Lattice parameter c and lattice parameter b of crystals of space group P1 that contain arsenic

In this section I turn to 10 crystals of space group P1 that contain arsenic. Their lattice parameter c and lattice parameter b, as listed below, come from calculations with HSE06 that I carried out in VASP 6.6.1.

<table>
<tr><th>crystal</th><th>c (Å)</th><th>b (Å)</th></tr>
<tr><td>Be2SiGeAsP3</td><td>6.35</td><td>5.1917</td></tr>
<tr><td>Mg2AsP7</td><td>7.59</td><td>5.1933</td></tr>
<tr><td>Be2SiGeAs2P2</td><td>6.41</td><td>5.2451</td></tr>
<tr><td>Be2SiGeAs3P</td><td>6.49</td><td>5.3032</td></tr>
<tr><td>Be2SiSnSbAs3</td><td>6.83</td><td>5.5826</td></tr>
<tr><td>Be2SiSnSb2As2</td><td>6.95</td><td>5.6991</td></tr>
<tr><td>Be2SiSnSb3As</td><td>7.11</td><td>5.8141</td></tr>
<tr><td>Cd4Si3GeAs4P4</td><td>8.24</td><td>6.7870</td></tr>
<tr><td>Cd4SiGe3As4P4</td><td>8.28</td><td>6.8731</td></tr>
<tr><td>MgIn2SnAs4</td><td>8.60</td><td>7.4248</td></tr>
</table>

By and large, lattice parameter c and lattice parameter b move in the same direction in this table. Consider Mg2AsP7 and Be2SiSnSbAs3. The lattice parameter c is 7.59 Å for Mg2AsP7 and 6.83 Å for Be2SiSnSbAs3, so Mg2AsP7 has the larger lattice parameter c. Its lattice parameter b, however, is smaller: 5.1933 Å, as against 5.5826 Å. I have separated the 6 crystals that contain beryllium from the rest. Their mean lattice parameter c is 6.69 Å, against 8.18 Å for the others.